# The net spin moments per atom of crystals of four elements as calculated

For 13 crystals of four elements, the following table gives the net spin moments per atom. These values come from calculations with AM05, carried out in Quantum ESPRESSO. The structures used here were not relaxed with the same method but had been relaxed beforehand with PBEsol. Unlike the other columns, the mean atomic mass is not computed from the calculations. It is fixed by the formula alone.

```
crystal              mean atomic mass (u)  net moment per atom (μB)
Mn6TeSe4S (P3m1)                     67.1                     2.413
MnZnCdS3 (Imm2)                      54.8                     0.833
MnZnCdSe3 (Imm2)                     78.3                     0.833
MnCoTeSe (P3m1)                      80.1                     0.829
CaMnC2O6 (R-3)                       21.5                     0.500
HfV2MoO8 (P2)                        42.0                     0.305
Co2PdPt3Si3 (Amm2)                   99.3                     0.226
Fe2CoCuB4 (Imm2)                     34.7                     0.183
TiNb2VSe8 (C2/m)                     76.4                     0.162
TiNb2VO8 (Pmmm)                      34.4                     0.154
La2ScFeSe6 (Fm-3m)                   85.2                     0.093
TiVCN (P3m1)                         31.2                     0.088
Ti3Co3SiGe2 (P-62m)                  54.9                     0.000
```

Of all the crystals in the table, Mn6TeSe4S has the largest net spin moment per atom, at 2.413 μB, whereas Ti3Co3SiGe2 has the smallest net spin moment per atom, at 0.000 μB. In this table, the mean atomic mass and the net spin moment per atom show no clear relation to each other. Averaged over the 5 crystals that contain manganese, the net spin moment per atom comes to 1.082 μB. The remaining crystals give a mean of 0.151 μB.